For each of 17 films with (110) faces, minimum direct gap and mean nearest-neighbour distance are given. These were obtained with PBE, run in GPAW 26.7.0.

| crystal | crystal structure | film | minimum direct gap (eV) | mean nearest-neighbour distance (Å) |
|---|---|---|---|---|
| NaBr(110) | rock salt | 10.6 Å | 3.57 | 2.932 |
| BP(110) | zinc blende | 7.9 Å | 1.14 | 1.931 |
| AlAs(110) | zinc blende | 8.1 Å | 1.67 | 2.458 |
| MgCdO2(110) | P4/mmm | 11.5 Å | 1.91 | 2.208 |
| CsKSnCl6(110) | F-43m | 11.1 Å | 2.68 | 2.696 |
| ZnGeAs2(110) | I-42d | 6.1 Å | 0.44 | 2.441 |
| AlSb(110) | zinc blende | 4.4 Å | 1.58 | 2.636 |
| SrS(110) | rock salt | 12.8 Å | 2.21 | 2.936 |
| ZnGeP2(110) | I-42d | 5.8 Å | 0.46 | 2.321 |
| TiO2(110) | I4_1/amd | 6.7 Å | 2.21 | 1.859 |
| Na2ClF(110) | P4/mmm | 13.3 Å | 4.98 | 2.503 |
| KCl(110) | rock salt | 15.8 Å | 4.35 | 3.126 |
| Cs2GeF6(110) | Fm-3m | 9.7 Å | 5.81 | 2.132 |
| GaCuSe2(110) | I-42d | 4.0 Å | 1.83 | 2.373 |
| TlAs(110) | zinc blende | 9.0 Å | 0.28 | 2.719 |
| Na2S(110) | antifluorite | 11.6 Å | 2.31 | 2.789 |
| HgTe(110) | zinc blende | 7.0 Å | 0.76 | 2.824 |

No clear relation between the minimum direct gap and the mean nearest-neighbour distance is seen in this table.